Here we look at 9 films that contain tungsten. For each one, the table gives the work function, mean nearest-neighbour distance, surface energy and density of states near the Fermi level as calculated with r2SCAN+SOC using the unnamed plane-wave code.

```
crystal       crystal structure    film  work function (eV)  mean nearest-neighbour distance (Å)  surface energy (J/m²)  DOS within 0.2 eV of the Fermi level (states/eV per atom)
WB3(10-10)                 R-3m   4.5 Å                5.40                                1.794                   3.57                                                      0.339
WGe2(101)                I4/mmm   9.2 Å                4.88                                2.638                   1.50                                                      0.382
Zr2WSi2(100)             P4/mbm  10.0 Å                3.89                                2.578                   2.66                                                      0.713
NbW(010)                   Cmmm  11.3 Å                4.67                                2.748                   2.82                                                      0.762
Ta3WMo2(110)             P4/mmm   9.0 Å                4.73                                2.729                   2.95                                                      0.791
W3Mo(010)                  Cmmm   4.5 Å                4.61                                2.594                   3.27                                                      0.863
Ta8W(100)                I4/mmm  19.6 Å                3.81                                2.779                   2.71                                                      0.951
Ta4W(100)                  I4/m  10.9 Å                4.06                                2.735                   3.14                                                      0.992
Nb2W(001)                I4/mmm   9.7 Å                3.83                                2.747                   2.66                                                      1.198
```

One trend stands out: when the work function is larger, the density of states near the Fermi level is in most cases lower. Exceptions do occur, such as Ta3WMo2(110) compared with Zr2WSi2(100). With 4.73 eV against 3.89 eV, Ta3WMo2(110) has the larger work function, but its density of states near the Fermi level (0.791 states/eV per atom) is higher than that of Zr2WSi2(100) (0.713 states/eV per atom). Even with almost the same work function, 3.89 eV for Zr2WSi2(100) and 3.83 eV for Nb2W(001), these two crystals differ clearly in density of states near the Fermi level, at 0.713 states/eV per atom and 1.198 states/eV per atom. Among these crystals, Nb2W(001) has the highest density of states near the Fermi level (1.198 states/eV per atom). The lowest value, 0.339 states/eV per atom, is found for WB3(10-10).